**Calculated band gaps of crystals of space group C2/m**

The following table contains calculated band gaps for 14 crystals of space group C2/m. The calculations used LDA as implemented in PySCF. Before these calculations, the structures had been relaxed with PBE+D3(BJ). The mean atomic mass is determined by the formula and requires no calculation.

| crystal | band gap (eV) | mean atomic mass (u) |
|---|---|---|
| PtSnS4 | 0.48 | 74 |
| CdAsTe3 | 0.00 | 114 |
| AlAuCl4 | 1.29 | 61 |
| BiI | 0.54 | 168 |
| CdPTe3 | 0.18 | 105 |
| Sn3Se2S4 | 0.67 | 71 |
| AlAgCl4 | 2.56 | 46 |
| NbSn2Se6 | 0.00 | 89 |
| Se | 0.00 | 79 |
| Bi4AsTe4Cl | 0.00 | 146 |
| BiSbS3 | 0.33 | 85 |
| BiSbTe3 | 0.00 | 143 |
| BiSbSe3 | 0.00 | 114 |
| SnSeS | 0.56 | 77 |

Where the band gap is larger, the mean atomic mass is mostly lower. BiI and Se are one exception. BiI has the larger band gap of the two, 0.54 eV compared with 0.00 eV, while its mean atomic mass, 168 u, is higher than that of Se, 79 u.